The table lists the mean nearest-neighbour distance, minimum direct gap, electron affinity and ionisation energy of 14 films that contain arsenic, calculated with PBEsol in GPAW.

```
crystal          crystal structure                    film  mean nearest-neighbour distance (Å)  minimum direct gap (eV)  electron affinity (eV)  ionisation energy (eV)
GaAlAs2(010)                    Cm                  10.0 Å                               2.4406                      1.6                   3.996                   5.311
Al3As2P(010)                    Cc                  17.9 Å                               2.3914                      1.3                   4.562                   5.437
AlAs(110)              zinc blende                   4.0 Å                               2.4003                      2.1                   3.807                   5.661
Al2BAs3(11-20)                P3m1                   3.8 Å                               2.1938                      1.5                   3.997                   5.493
Al4SbAs2P(010)                  Cm                   6.1 Å                               2.4296                      0.1                   5.150                   5.295
AlBSbAs(11-20)                 R3m                   7.7 Å                               2.1923                      0.8                   4.446                   4.999
InAs(110)                        –  9 Å, As at the surface                               2.6165                      0.8                   4.082                   4.924
AlInAs2(11-20)                P3m1                  12.4 Å                               2.4921                      1.1                   4.036                   5.099
Cd2AsP(010)                      –   8 Å, P at the surface                               2.4528                      0.7                   4.106                   4.753
In3As2P(100)                 I-4m2                   6.4 Å                               2.5838                      0.9                   4.622                   4.980
Ga3SbAs2(100)                 Imm2                   8.3 Å                               2.4833                      1.0                   4.024                   4.840
Al5As3P2(100)                 Imm2                   5.9 Å                               2.3840                      0.5                   5.198                   5.425
Al4As3P(010)                    Cm                   7.9 Å                               2.3907                      1.6                   3.967                   5.607
CaCd2As2(11-20)              P-3m1                   4.4 Å                               2.7027                      1.1                   3.633                   4.726
```

Of the crystals in the table, AlAs(110) has the largest minimum direct gap, at 2.1 eV, and Al4SbAs2P(010) has the smallest minimum direct gap, at 0.1 eV. There is an inverse tendency: where the electron affinity is larger, the minimum direct gap is usually smaller.

One exception is GaAlAs2(010) compared with CaCd2As2(11-20). Its electron affinity of 3.996 eV exceeds the 3.633 eV of CaCd2As2(11-20), while its minimum direct gap of 1.6 eV is larger than the 1.1 eV of CaCd2As2(11-20). The tendency also fails for Al3As2P(010) relative to InAs(110). The electron affinity of Al3As2P(010) is larger (4.562 eV compared with 4.082 eV), whereas its minimum direct gap is larger, with 1.3 eV compared with 0.8 eV. Averaged over the 3 crystals that contain antimony, the minimum direct gap is 0.6 eV. For the rest of the table the mean is 1.2 eV.